Table of density of states near the Fermi level and Drude plasma energy for crystals that contain tantalum

For 7 crystals that contain tantalum I computed density of states near the Fermi level and Drude plasma energy at the r2SCAN level in VASP 6.6.1. The table gives the values. All structures used here had first been relaxed with PBEsol.

| crystal | DOS within 0.2 eV of the Fermi level (states/eV per atom) | Drude plasma energy (eV) |
|---|---|---|
| TaNbSi2 (Heusler) | 0.737 | 6.23 |
| TaAl2 (I4/mmm) | 0.621 | 6.34 |
| TiTaCN (P4/mmm) | 0.327 | 7.81 |
| TaNbMo2 (Heusler) | 0.559 | 8.29 |
| ZrTaCN (P4/mmm) | 0.304 | 7.90 |
| TaVC2 (P-6m2) | 0.535 | 5.53 |
| TaW (CsCl type) | 0.692 | 8.24 |

In this table, knowing the Drude plasma energy of a crystal tells me little about its density of states near the Fermi level.